## Volume per atom, minimum direct gap and density of crystals of four elements

Below are 8 crystals of four elements. For each, the table gives volume per atom, minimum direct gap and density, calculated with PBEsol in Quantum ESPRESSO.

| crystal | volume per atom (Å³) | minimum direct gap (eV) | density (g/cm³) |
|---|---|---|---|
| KP2HO6 (R32) | 7.99 | 0.50 | 4.1 |
| TiSi2GeO8 (Immm) | 8.88 | 1.62 | 4.7 |
| YAl4BN6 (P3m1) | 10.79 | 2.05 | 3.7 |
| NaCaBO3 (C2/c) | 12.25 | 3.10 | 2.8 |
| Ba2ZnB2O6 (R-3m) | 12.34 | 3.69 | 5.6 |
| AlGaIn2N4 (Pc) | 12.96 | 0.86 | 6.1 |
| SiGeSn2O8 (C2) | 15.66 | 2.67 | 4.1 |
| Sr10As5Br4Cl (R-3m) | 31.57 | 1.32 | 4.2 |

- Compare density with minimum direct gap. No clear pattern emerges in this table.
- The largest minimum direct gap belongs to Ba2ZnB2O6 (3.69 eV). The smallest minimum direct gap belongs to KP2HO6 (0.50 eV).
- A mean minimum direct gap of 2.95 eV holds for the 3 crystals that contain boron. The remaining crystals average 1.39 eV.

Whether each crystal can be made is a separate question. Calculations like these leave it open. Some of the crystals exist only on paper.